### Crystals that contain bismuth: density and electronic permittivity

Calculated with r2SCAN in the unnamed code: density and electronic permittivity of 7 crystals that contain bismuth.

| crystal | structure | density (g/cm³) | electronic relative permittivity |
|---|---|---|---|
| Cs3Bi2Br9 | P-3m1 | 4.6 | 3.70 |
| AgBiO2 | P6_3/mmc | 7.9 | 5.99 |
| Ba2TaBiO6 | R-3 | 8.0 | 5.14 |
| LiBiS2 | R-3m | 5.4 | 8.68 |
| TaBiO4 | P2/c | 9.4 | 5.73 |
| NbBiO4 | P2/c | 7.7 | 6.30 |
| NaTi2BiO6 | R3 | 6.0 | 5.92 |

TaBiO4 has the highest density in the table, 9.4 g/cm³. Cs3Bi2Br9 has the lowest, 4.6 g/cm³. In this table, electronic permittivity and density show no clear relation.